### Results for crystals of space group R3m that contain tin: estimated Vickers hardness, elastic constant C33, volume per atom and elastic constant C13

I've put the estimated Vickers hardness, elastic constant C33, volume per atom and elastic constant C13 of 6 crystals of space group R3m that contain tin into the table below. The figures come from SevenNet-0 calculations run in SevenNet 0.13.0.

```
crystal    estimated Vickers hardness (GPa)  C33 (GPa)  volume per atom (Å³)  C13 (GPa)
Ge2SnN4                               12.95      338.0                  11.5      101.1
GeSn2N4                               11.30      297.5                  12.6       93.9
Si4GeSn2                               2.54       88.5                  24.4       46.6
Si6GeSnC6                             10.01      264.7                  12.5      105.3
Si2Sn2C                                2.26      106.0                  20.8       49.0
SiGe4SnN8                             17.54      409.2                  10.5      115.3
```

The volume per atom ranges from 10.5 Å³ for SiGe4SnN8 up to 24.4 Å³ for Si4GeSn2. On the whole, crystals with a larger volume per atom have a lower elastic constant C33, though not without exceptions.

GeSn2N4 has a larger volume per atom than Si6GeSnC6 (12.6 Å³ against 12.5 Å³), but its elastic constant C33, 297.5 GPa, is higher than that of Si6GeSnC6, 264.7 GPa. Averaged over the 3 crystals that contain nitrogen, the volume per atom is 11.5 Å³. For the others it is 19.2 Å³.